For 13 films with (010) faces that contain nitrogen, the density of states near the Fermi level and work function were calculated in Quantum ESPRESSO at the PBE level and are listed in the table.

| crystal | crystal structure | film | DOS within 0.2 eV of the Fermi level (states/eV per atom) | work function (eV) |
|---|---|---|---|---|
| HfTi3N4(010) | C2/m | 4.6 Å | 0.60 | 3.288 |
| Ti2NbN3(010) | Immm | 8.6 Å | 0.53 | 2.837 |
| Hf4CN3(010) | C2/m | 6.5 Å | 0.53 | 3.453 |
| Zr3CN2(010) | Immm | 4.6 Å | 0.48 | 2.416 |
| ZrHfTiN3(010) | Imm2 | 9.0 Å | 0.48 | 2.346 |
| ZrHfN2(010) | C2/m | 6.5 Å | 0.47 | 3.305 |
| Ca2WN2(010) | C2/m | 10.3 Å | 0.46 | 3.056 |
| Ti6CN5(010) | C2/m | 9.0 Å | 0.42 | 3.099 |
| Ta2Nb2CN3(010) | – | 12 Å, C at the surface | 0.34 | 4.492 |
| TaW2CN2(010) | Amm2 | 13.2 Å | 0.28 | 4.604 |
| Hf2TiCN2(010) | Imm2 | 9.0 Å | 0.27 | 2.765 |
| Hf3CN2(010) | Immm | 6.9 Å | 0.25 | 2.503 |
| B3PN2(010) | Cm | 4.0 Å | 0.12 | 5.995 |

We see no clear link between the density of states near the Fermi level and the work function among these crystals. The highest density of states near the Fermi level in the table belongs to HfTi3N4(010) (0.60 states/eV per atom), the lowest to B3PN2(010) (0.12 states/eV per atom).